# Calculated elastic constant C33, density and mean nearest-neighbour distance of crystals that contain zirconium

The elastic constant C33, density and mean nearest-neighbour distance given here for 13 crystals that contain zirconium are calculated values, obtained with PET-MAD-S 1.6 in UPET. Calculations of this kind do not show whether all of these crystals can be made, and some of them exist only on paper.

\begin{tabular}{lrrr}
\hline
crystal & C33 (GPa) & density (g/cm³) & mean nearest-neighbour distance (Å) \\
\hline
ZrHfW2C2 (P3m1) & 405.3 & 13.029 & 2.186 \\
Zr3Hf4C3N4 (I4mm) & 492.2 & 10.479 & 2.280 \\
ZrNb3WC5 (R3m) & 439.1 & 8.937 & 2.231 \\
ZrNb4C2N3 (R-3m) & 386.3 & 7.732 & 2.208 \\
Zr10AlGaSb6 (P-31m) & 189.8 & 7.533 & 2.870 \\
Ba2ZrHfO6 (P4/mmm) & 322.3 & 7.234 & 2.264 \\
ZrHfSi2 (P4/mmm) & 317.0 & 7.074 & 2.674 \\
Zr2Mo2SiC3 (P6\_3mc) & 275.5 & 7.031 & 2.264 \\
Sr2ZrHfO6 (P4/mmm) & 346.8 & 6.378 & 2.232 \\
Zr3C2 (P6\_3/mmc) & 293.2 & 6.164 & 2.279 \\
Ba2ZrO4 (I4/mmm) & 197.2 & 6.031 & 2.254 \\
MgZr4GeC2 (P-6m2) & 161.6 & 5.652 & 2.502 \\
Ba2ZrHfS6 (P-3m1) & 112.1 & 4.778 & 2.723 \\
\hline
\end{tabular}

Values of elastic constant C33 extend from 112.1 GPa, calculated for Ba2ZrHfS6, up to 492.2 GPa, calculated for Zr3Hf4C3N4. In most cases, the elastic constant C33 is higher where the density is higher. An exception is formed by Zr10AlGaSb6 and Sr2ZrHfO6: Zr10AlGaSb6 has the higher density (7.533 g/cm³ against 6.378 g/cm³), yet its elastic constant C33 is lower (189.8 GPa against 346.8 GPa). Averaged over the 3 crystals that contain barium, the elastic constant C33 is 210.5 GPa, compared with 330.7 GPa for the rest of the table.